## Calculated mean nearest-neighbour distance, band gap and density of crystals that contain lithium

The following table gives calculated mean nearest-neighbour distance, band gap and density for 11 crystals that contain lithium. The calculations used PBE as implemented in Quantum ESPRESSO 7.5. The mean atomic mass is given by the composition alone and requires no calculation of the crystal.

```json
[
  {"crystal": "Li2Ag2Sn2Sb3As", "structure": "Fmm2", "mean atomic mass (u)": 90.7, "mean nearest-neighbour distance (Å)": 2.7170, "band gap (eV)": 0.000, "density (g/cm³)": 5.555},
  {"crystal": "LiTi2O3", "structure": "P-3m1", "mean atomic mass (u)": 25.1, "mean nearest-neighbour distance (Å)": 2.1002, "band gap (eV)": 0.000, "density (g/cm³)": 4.405},
  {"crystal": "LiZnSn2", "structure": "P-3m1", "mean atomic mass (u)": 77.4, "mean nearest-neighbour distance (Å)": 2.7809, "band gap (eV)": 0.000, "density (g/cm³)": 5.670},
  {"crystal": "Li2HfWS6", "structure": "R3", "mean atomic mass (u)": 56.9, "mean nearest-neighbour distance (Å)": 2.3854, "band gap (eV)": 0.713, "density (g/cm³)": 4.808},
  {"crystal": "RbLiSO", "structure": "P3m1", "mean atomic mass (u)": 35.1, "mean nearest-neighbour distance (Å)": 2.1328, "band gap (eV)": 0.900, "density (g/cm³)": 2.485},
  {"crystal": "LiNiBrO6", "structure": "P312", "mean atomic mass (u)": 26.8, "mean nearest-neighbour distance (Å)": 1.8728, "band gap (eV)": 0.979, "density (g/cm³)": 4.155},
  {"crystal": "KLiHfN2", "structure": "P-4m2", "mean atomic mass (u)": 50.5, "mean nearest-neighbour distance (Å)": 2.2519, "band gap (eV)": 1.764, "density (g/cm³)": 4.755},
  {"crystal": "LiTi2BiO6", "structure": "P4/mmm", "mean atomic mass (u)": 40.8, "mean nearest-neighbour distance (Å)": 2.0879, "band gap (eV)": 2.022, "density (g/cm³)": 5.760},
  {"crystal": "Li6TeO6", "structure": "R-3", "mean atomic mass (u)": 20.4, "mean nearest-neighbour distance (Å)": 1.9434, "band gap (eV)": 2.675, "density (g/cm³)": 3.184},
  {"crystal": "LiAgSO4", "structure": "P6_3", "mean atomic mass (u)": 30.1, "mean nearest-neighbour distance (Å)": 1.7107, "band gap (eV)": 2.727, "density (g/cm³)": 3.711},
  {"crystal": "NaLiAl2O4", "structure": "Pc", "mean atomic mass (u)": 18.5, "mean nearest-neighbour distance (Å)": 1.8581, "band gap (eV)": 4.087, "density (g/cm³)": 2.625}
]
```

Crystals with a larger mean nearest-neighbour distance generally have a higher mean atomic mass as well. One departure from the trend concerns Li6TeO6 and LiAgSO4. The mean nearest-neighbour distance is 1.9434 Å for Li6TeO6 and 1.7107 Å for LiAgSO4, while the mean atomic mass is 20.4 u and 30.1 u respectively, so the mean atomic mass of Li6TeO6 is lower. Of all entries, the largest mean nearest-neighbour distance belongs to LiZnSn2 (2.7809 Å) and the smallest mean nearest-neighbour distance to LiAgSO4 (1.7107 Å).